### A table of point defects in crystals that contain selenium with their density of states near the Fermi level and defect formation energy

The table below listed the density of states near the Fermi level and defect formation energy of 8 point defects in crystals that contain selenium, all calculated with r2SCAN+D3(BJ) in the unnamed code.

\begin{tabular}{lrrrr}
\hline
crystal & crystal structure & defect & DOS within 0.4 eV of the Fermi level (states/eV per atom) & defect formation energy (eV) \\
\hline
Hf2TeSeS2 & P3m1 & Li interstitial, cell of 25 atoms & 0.276 & -1.40 \\
TiSe2 & P6\_3mc & Cu interstitial, cell of 25 atoms & 0.405 & 0.10 \\
Sb8Se3 & R-3m & Sb vacancy (site 3 of 4), cell of 43 atoms & 0.219 & 0.14 \\
Pt5Te2Se8 & P-3m1 & Se-on-Pt antisite (site 2 of 3), cell of 45 atoms & 0.271 & 1.86 \\
Ta2Sn3Se10 & C2/m & Se-on-Sn antisite (site 2 of 2), cell of 30 atoms & 0.227 & 1.96 \\
Bi3Se4 & R-3m & N interstitial, cell of 29 atoms & 0.264 & 2.06 \\
ZrHfTe2Se2 & P2/m & Kr interstitial, cell of 25 atoms & 0.116 & 3.73 \\
Hf5Te3Se7 & P3m1 & Se vacancy (site 7 of 7), cell of 59 atoms & 0.217 & 4.37 \\
\hline
\end{tabular}

In this set, the defect formation energy ranged from −1.40 eV for the Li interstitial in Hf2TeSeS2 to 4.37 eV for the Se vacancy in Hf5Te3Se7. When the crystals were compared by density of states near the Fermi level and by defect formation energy, a higher density of states near the Fermi level was mostly matched by a lower defect formation energy. This did not hold for the N interstitial in Bi3Se4 and the Sb vacancy in Sb8Se3. Although the density of states near the Fermi level was higher for the N interstitial in Bi3Se4 (0.264 states/eV per atom) than for the Sb vacancy in Sb8Se3 (0.219 states/eV per atom), the defect formation energy of the N interstitial in Bi3Se4 (2.06 eV) was higher than that of the Sb vacancy in Sb8Se3 (0.14 eV). With a density of states near the Fermi level of 0.219 states/eV per atom, the Sb vacancy in Sb8Se3 was close to the Se vacancy in Hf5Te3Se7 at 0.217 states/eV per atom. Their defect formation energies, however, were clearly apart, at 0.14 eV and 4.37 eV.

The defects carried no charge. Their energies assumed that atoms were exchanged with the pure elements.